# Computed substitution energy, gap between filled and empty levels and maximum atomic spin moment in a set of point defects in crystals that contain strontium

The table below lists substitution energy, gap between filled and empty levels and maximum atomic spin moment for 6 point defects in crystals that contain strontium, calculated with r2SCAN+D3(BJ) in the unnamed code.

| crystal | crystal structure | defect | substitution energy (eV) | gap between filled and empty levels (eV) | max. spin moment of an atom (μB) |
|---|---|---|---|---|---|
| SrZrO3 | Pnma | In-doped, cell of 40 atoms | 8.039 | 0.000 | 0.1 |
| SrTiO3 | I4/mcm | C-doped, cell of 40 atoms | 8.720 | 1.249 | 1.1 |
| SrO2 | Cmcm | K-doped, cell of 36 atoms | 4.081 | 0.000 | 0.2 |
| SrMoO4 | I4_1/a | K-doped, cell of 48 atoms | 5.935 | 0.000 | 0.1 |
| Sr2ZrHfO6 | I4/m | N-doped, cell of 30 atoms | 5.784 | 0.000 | 0.6 |
| SrSiO3 | cubic perovskite | H-doped, cell of 40 atoms | 5.984 | 0.976 | 0.2 |

- The substitution energy ranges from 4.081 eV for K-doped SrO2 to 8.720 eV for C-doped SrTiO3.
- A higher substitution energy mostly goes together with a larger gap between filled and empty levels in this table.
- In-doped SrZrO3 and H-doped SrSiO3 do not follow the tendency. The substitution energy is 8.039 eV for In-doped SrZrO3 and 5.984 eV for H-doped SrSiO3, so higher for In-doped SrZrO3, while the gap between filled and empty levels of In-doped SrZrO3 (0.000 eV) is smaller than that of H-doped SrSiO3 (0.976 eV).
- K-doped SrMoO4 and H-doped SrSiO3 have nearly the same substitution energy (5.935 eV and 5.984 eV) but clearly different values of gap between filled and empty levels (0.000 eV and 0.976 eV).

Defect energies are for neutral defects, with atoms exchanged against the pure elements.